## Table of bulk modulus and maximum zone-centre phonon frequency without LO shift, crystals that contain bromine

The table lists the bulk modulus and maximum zone-centre phonon frequency without LO shift of 8 crystals that contain bromine, calculated with PBE+D3(BJ) in VASP 6.6.1.

| crystal | bulk modulus (GPa) | max. phonon at Γ, no LO shift (cm⁻¹) |
|---|---|---|
| ZnGeBr6 (R3) | 17 | 234.2 |
| Mg2SbBr (R3m) | 24 | 296.6 |
| In2PBr (R3m) | 22 | 328.1 |
| Mg2AsBr (R3m) | 30 | 339.9 |
| TiPBr (Pmmn) | 35 | 372.1 |
| Ga2PBr (R3m) | 27 | 383.9 |
| MoPBr (P6_3mc) | 64 | 406.4 |
| Al2PBr (R3m) | 26 | 482.4 |

A higher maximum zone-centre phonon frequency without LO shift mostly goes with a higher bulk modulus in this table. Compare Al2PBr and TiPBr: maximum zone-centre phonon frequency without LO shift 482.4 cm⁻¹ against 372.1 cm⁻¹, bulk modulus 26 GPa against 35 GPa. Despite the higher maximum zone-centre phonon frequency without LO shift, Al2PBr has the lower bulk modulus. Of all entries, MoPBr shows the highest bulk modulus (64 GPa) and ZnGeBr6 the lowest bulk modulus (17 GPa). Al2PBr 26 GPa, Ga2PBr 27 GPa, In2PBr 22 GPa: one element replaced down the group, the bulk modulus not monotonic.